Table of crystals that contain scandium with their minimum direct gap and formation energy

The table lists the minimum direct gap and formation energy of 12 crystals that contain scandium, calculated with PBE in VASP 6.6.1.

| crystal | structure | minimum direct gap (eV) | formation energy (eV/atom) |
|---|---|---|---|
| Sc2Ga3InN6 | Amm2 | 0.806 | -0.52 |
| ScCuTe2 | P3m1 | 0.735 | -0.76 |
| ScAgS2 | R3m | 1.917 | -1.22 |
| YSc2Al2N5 | R-3m | 1.433 | -1.46 |
| YSc2AlN4 | I-4m2 | 0.450 | -1.49 |
| ScPb2BiO6 | Fm-3m | 1.765 | -1.57 |
| KScSn2O6 | Amm2 | 1.690 | -1.93 |
| ScCuW2O8 | P2 | 0.950 | -2.20 |
| ScTi2AgO6 | I-42m | 1.756 | -2.57 |
| LuScAl2O6 | Pmma | 3.727 | -3.25 |
| ScF3 | ReO3 type | 6.603 | -3.97 |
| LuScF6 | P-3m1 | 5.849 | -3.97 |

Crystals with a higher formation energy mostly have a smaller minimum direct gap. ScAgS2 runs against this tendency: its formation energy is higher than that of ScCuW2O8 (-1.22 eV/atom against -2.20 eV/atom), yet its minimum direct gap is larger (1.917 eV against 0.950 eV). Splitting the table, we find a mean formation energy of -1.16 eV/atom for the 3 crystals that contain nitrogen and of -2.38 eV/atom for all others.

Calculations of this kind do not show whether all of these crystals can be made, and some of them exist only on paper.